# A comparison of films with (11-20) faces by electron affinity, minimum direct gap and ionisation energy

In the table I have put together the electron affinity, minimum direct gap and ionisation energy of 9 films with (11-20) faces. I calculated every value myself in CP2K 2026.2 at the optB88-vdW level. For the geometry of each crystal I used structures relaxed earlier with PBEsol.

```
crystal            crystal structure             film  electron affinity (eV)  minimum direct gap (eV)  ionisation energy (eV)
KLuF4(11-20)                    R-3m            3.9 Å                   1.565                     5.89                    7.45
SnC(11-20)                  wurtzite  3.6 Å, H-capped                   1.629                     4.42                    5.69
SiGe2Sn(11-20)                   R3m  6.2 Å, H-capped                   3.237                     1.55                    4.59
SrAlGeH(11-20)                  P3m1            4.2 Å                   3.349                     1.06                    3.84
AlGa4As3P2(11-20)                R3m            3.9 Å                   3.845                     1.93                    5.56
Ga3In2As5(11-20)                 R3m            8.3 Å                   3.928                     1.03                    4.96
Al2SbAs(11-20)                   R3m            8.4 Å                   4.327                     1.35                    5.31
Al2GaP3(11-20)                  P3m1            7.7 Å                   4.378                     1.59                    5.81
AlTlAsP(11-20)                  P3m1            6.2 Å                   4.744                     1.24                    5.56
```

There is a rough trend in the table. The crystals with a larger minimum direct gap usually also have a higher ionisation energy. An example that breaks the pattern is SiGe2Sn(11-20) compared with AlTlAsP(11-20). Its minimum direct gap (1.55 eV) is larger than that of AlTlAsP(11-20) (1.24 eV), and still its ionisation energy (4.59 eV) is lower than the 5.56 eV of AlTlAsP(11-20). The 5 crystals that contain aluminium have a mean minimum direct gap of 1.43 eV, while the others have a mean of 3.22 eV. I found the largest minimum direct gap for KLuF4(11-20), at 5.89 eV, while the smallest belongs to Ga3In2As5(11-20), at 1.03 eV.